Band gaps computed for crystals that contain selenium

Values of band gaps for 15 crystals that contain selenium follow. They were calculated with PBE+D3 in ABINIT 10.8.3. The crystal structures had been relaxed with PBE before these calculations. The mean atomic mass is not calculated but follows from the formula.

| crystal | band gap (eV) | mean atomic mass (u) |
|---|---|---|
| Cd3Hg3Se2S4 (P3m1) | 0.00 | 102 |
| HgCdSe2 (Pmn2_1) | 0.00 | 118 |
| BeCd3Te2Se2 (P3m1) | 0.41 | 95 |
| MgCd3Te2Se2 (P3m1) | 0.46 | 97 |
| Ag2SnPbSe4 (I-4) | 0.50 | 107 |
| ZnCd2Se3 (I-4m2) | 0.60 | 88 |
| Zn3Cd3Se2S4 (P3m1) | 0.67 | 68 |
| Be3Cd3Se2S4 (P3m1) | 0.95 | 54 |
| Mg3Cd3Se2S4 (P3m1) | 1.23 | 58 |
| Ba4TeSe3 (Pm-3m) | 1.82 | 114 |
| Ba2Sr2TeSe3 (P4/mmm) | 1.92 | 102 |
| Be2SeS (P-4m2) | 2.52 | 32 |
| Be4Se3S (P-43m) | 2.60 | 38 |
| Be4SeS3 (P-43m) | 2.66 | 26 |
| BeSe (zinc blende) | 2.68 | 44 |

A larger band gap tends to go with a lower mean atomic mass, with some exceptions. The trend does not hold for Ba4TeSe3 and BeCd3Te2Se2. Ba4TeSe3 has the larger band gap, 1.82 eV against 0.41 eV, but its mean atomic mass is higher, 114 u against 95 u. Another exception: Ba2Sr2TeSe3 exceeds Zn3Cd3Se2S4 in band gap (1.92 eV against 0.67 eV), while its mean atomic mass of 102 u is higher than the 68 u of Zn3Cd3Se2S4. The 8 crystals that contain cadmium have a mean band gap of 0.54 eV, the others one of 2.10 eV.